The following table gives 7 crystals of two elements together with their product of resistivity and mean free path and bulk modulus, as obtained from PBE calculations run in SIESTA.

```
crystal,structure,resistivity × mean free path (×10⁻¹⁶ Ω m²),bulk modulus (GPa)
YAs,rock salt,65.64,79.23
ScSb,rock salt,42.02,67.03
KNa,CsCl type,22.97,6.70
SrCd,CsCl type,14.77,27.94
MgPd,CsCl type,8.12,94.15
AlNi,CsCl type,7.41,168.81
TaW,CsCl type,6.22,255.73
```

Of all the crystals in the table, TaW has the highest bulk modulus, at 255.73 GPa, and KNa the lowest bulk modulus, at 6.70 GPa. The product of resistivity and mean free path runs against the bulk modulus here. In most pairs of crystals, the one with the higher bulk modulus has the smaller product of resistivity and mean free path. Look at YAs and KNa to see that the rule is not strict: YAs has a higher bulk modulus (79.23 GPa against 6.70 GPa), but a larger product of resistivity and mean free path (65.64 ×10⁻¹⁶ Ω m² against 22.97 ×10⁻¹⁶ Ω m²).